We calculated the band gaps of 19 crystals that contain arsenic. The method was PBEsol+D3(BJ), and the runs were done in SIESTA 5.4.2. One point on the geometry. The structures come from an earlier relaxation with PBEsol. Keep in mind that the mean atomic mass is not computed. It is fixed by the formula.

```
crystal	structure	band gap (eV)	mean atomic mass (u)
In3AsPN	Imm2	0.000	77.39
AlGa2In3As6	P1	0.276	80.03
Al3AsPN	Imm2	0.410	33.47
Ga6SbAs5	P3m1	0.000	76.23
Ga6As5P	P3m1	0.628	68.66
Ga6As5N	P3m1	0.000	67.25
Al3InAs2P2	Pmm2	1.048	50.94
AlGa2InAs4	Pm	0.311	72.62
GaIn2As3	Cc	0.000	87.35
GaAlAs2	P3m1	0.789	61.64
Al3InAs2P2	I2_12_12_1	1.225	50.94
Al2GaAsP2	I-4m2	1.420	43.43
In5As2P3	R3m	0.153	81.69
K4ZnAs2	R-3m	0.809	53.09
GaAlAs2	P-4m2	1.100	61.64
Al3Ga5As4P4	R3m	1.054	53.32
Al3SbAs2	Imm2	1.011	58.76
Al2Ga2AsP3	Pm	1.177	45.16
Al2InAs3	I-4m2	1.143	65.59
```

12 of the crystals contain aluminium. Their average band gap comes to 0.914 eV. The other crystals average 0.227 eV. Now compare the mean atomic mass with the band gap. Crystals whose mean atomic mass is higher mostly have a smaller band gap. This is a tendency, not a strict rule. Compare Al2InAs3 with Al3AsPN. The mean atomic mass is 65.59 u for Al2InAs3 and 33.47 u for Al3AsPN. The band gap is 1.143 eV for Al2InAs3 and 0.410 eV for Al3AsPN. So here the trend breaks, since the band gap of Al2InAs3 is larger. One caveat: these calculations say nothing about whether each crystal can be made. Some are only known on paper.